Crystals that contain antimony: shear modulus, basal-plane Drude plasma energy and phonon-limited resistivity at 300 K

We calculated the shear modulus, basal-plane Drude plasma energy and phonon-limited resistivity at 300 K of 7 crystals that contain antimony with PBEsol in the unnamed code, and the results are listed below.

| crystal | shear modulus (GPa) | basal-plane Drude plasma energy (eV) | resistivity from phonons at 300 K (μΩ cm) |
|---|---|---|---|
| NiAuSnSb (P3m1) | 38 | 6.514 | 11.82 |
| TaSiSb (P4/nmm) | 104 | 2.594 | 27.81 |
| InPd2Sb (P-6m2) | 30 | 7.302 | 14.53 |
| Sc3Sb2S (P-3m1) | 46 | 3.714 | 37.85 |
| Sr2NiCuSb2 (P-6m2) | 32 | 3.881 | 25.08 |
| Mo2SbAs (P-6m2) | 96 | 4.465 | 21.31 |
| PtSb (NiAs type) | 35 | 6.590 | 17.03 |

On the whole, crystals with a higher basal-plane Drude plasma energy have a lower shear modulus, though not every pair follows this. Not all crystals follow this pattern. The basal-plane Drude plasma energy is higher for NiAuSnSb (6.514 eV) than for Sr2NiCuSb2 (3.881 eV), whereas the shear modulus of NiAuSnSb (38 GPa) is higher than that of Sr2NiCuSb2 (32 GPa). Of all the crystals in the table, TaSiSb has the highest shear modulus at 104 GPa, while InPd2Sb has the lowest shear modulus at 30 GPa.